Exercise on films with (11-20) faces: surface energy and mean nearest-neighbour distance

The table below lists the surface energy and mean nearest-neighbour distance of 10 films with (11-20) faces, all calculated with PET-OMat-S in UPET 0.3.1.

```
crystal	crystal structure	film	surface energy (J/m²)	mean nearest-neighbour distance (Å)
FeNi(11-20)	R-3m	3.8 Å	2.3	2.375
ZnBe3Se2S2(11-20)	R3m	5.4 Å	0.4	2.137
GaIn3P4(11-20)	R3m	4.1 Å	0.5	2.444
ZnAlInO4(11-20)	R3m	8.2 Å	1.0	1.924
Si3SnC4(11-20)	P3m1	8.0 Å	1.9	1.876
AlAs(11-20)	wurtzite	4.0 Å	0.6	2.420
MgPbSeS(11-20)	R3m	4.0 Å	0.2	2.548
FePt(11-20)	R-3m	9.4 Å	2.1	2.640
Fe3Ge2(11-20)	P-6m2	5.9 Å	1.5	2.404
MgGeN2(11-20)	R-3m	7.4 Å	2.0	2.011
```

Of the crystals in the table, FePt(11-20) has the largest mean nearest-neighbour distance, 2.640 Å, and Si3SnC4(11-20) has the smallest, 1.876 Å. Sorting the crystals by mean nearest-neighbour distance does not bring any order into the surface energy. Although AlAs(11-20) and Fe3Ge2(11-20) agree closely in mean nearest-neighbour distance (2.420 Å and 2.404 Å), the surface energy of AlAs(11-20) is 0.6 J/m² and that of Fe3Ge2(11-20) is 1.5 J/m².